**Crystals of space group C2/m: volume per atom and maximum atomic spin moment**

The table lists the volume per atom and maximum atomic spin moment of 15 crystals of space group C2/m. All values were calculated with PBE+U in VASP.

| crystal | volume per atom (Å³) | max. spin moment of an atom (μB) |
|---|---|---|
| Cs2K2Mn3O6 | 22.2 | 3.7 |
| CsNa7Mn2O6 | 17.5 | 4.4 |
| Zr2MnAu2F14 | 15.9 | 4.7 |
| KNi2O3 | 15.7 | 1.8 |
| KMn4O8 | 15.3 | 3.9 |
| Ba3Ta2CoO9 | 14.0 | 2.8 |
| Na2Mn2TeO6 | 13.3 | 4.6 |
| NbMn3Ag2O8 | 12.9 | 4.0 |
| FeAg2O2F | 12.9 | 4.3 |
| BaY2Cr2O7 | 12.8 | 2.9 |
| Li2CrCoF7 | 12.1 | 2.9 |
| Na2LiCr6O13 | 11.4 | 2.7 |
| CrCoAg2O4 | 11.3 | 2.9 |
| Mg2V3FeO8 | 11.2 | 4.3 |
| LaMn7O12 | 10.9 | 4.0 |

- The volume per atom of Cs2K2Mn3O6 is the largest in this set, at 22.2 Å³. At the other end, LaMn7O12 has a volume per atom of 10.9 Å³.
- No clear trend links the maximum atomic spin moment to the volume per atom here.
- 3 crystals in the table contain potassium. Their mean volume per atom is 17.7 Å³. The remaining crystals average 13.0 Å³.